## Computed bulk modulus, Poisson's ratio and lattice parameter a for selected crystals of space group P-43m that contain germanium

Using MACE 0.3.16 with MACE-MPA-0, the bulk modulus, Poisson's ratio and lattice parameter a were calculated for each of 15 crystals of space group P-43m that contain germanium, and the table records the results.

| crystal | bulk modulus (GPa) | Poisson's ratio | a (Å) |
|---|---|---|---|
| Y4Pt4GeSn3 | 62.0 | 0.36 | 6.647 |
| Ge4SnPb3 | 32.1 | 0.33 | 6.301 |
| Ge3Sn5 | 41.5 | 0.35 | 6.244 |
| Zr3Ge4Sn | 53.7 | 0.47 | 6.180 |
| Ge5Sn3 | 52.9 | 0.32 | 6.028 |
| Ti4Pt4SiGe3 | 166.1 | 0.35 | 5.973 |
| Ti4Pt4Si3Ge | 173.6 | 0.34 | 5.926 |
| Nb4Co4SiGe3 | 195.5 | 0.32 | 5.725 |
| SiGe7 | 75.2 | 0.26 | 5.678 |
| Si3Ge5 | 76.3 | 0.26 | 5.608 |
| Si5Ge3 | 77.3 | 0.26 | 5.551 |
| Si7Ge | 83.6 | 0.26 | 5.496 |
| Ge7C | 78.4 | 0.34 | 5.421 |
| GeSn4C3 | 101.8 | 0.33 | 5.354 |
| Zr3GeO8 | 230.2 | 0.34 | 5.129 |

As a rule, though not without exceptions, the crystals with the higher bulk modulus were those with the smaller lattice parameter a. Comparing Nb4Co4SiGe3 with Ge7C gave a counterexample. The bulk modulus of Nb4Co4SiGe3, 195.5 GPa, was higher than that of Ge7C, 78.4 GPa, whereas its lattice parameter a, 5.725 Å, was larger than the 5.421 Å found for Ge7C. For the 6 entries that contain tin, the mean bulk modulus came to 57.3 GPa, whereas the other entries gave 128.5 GPa.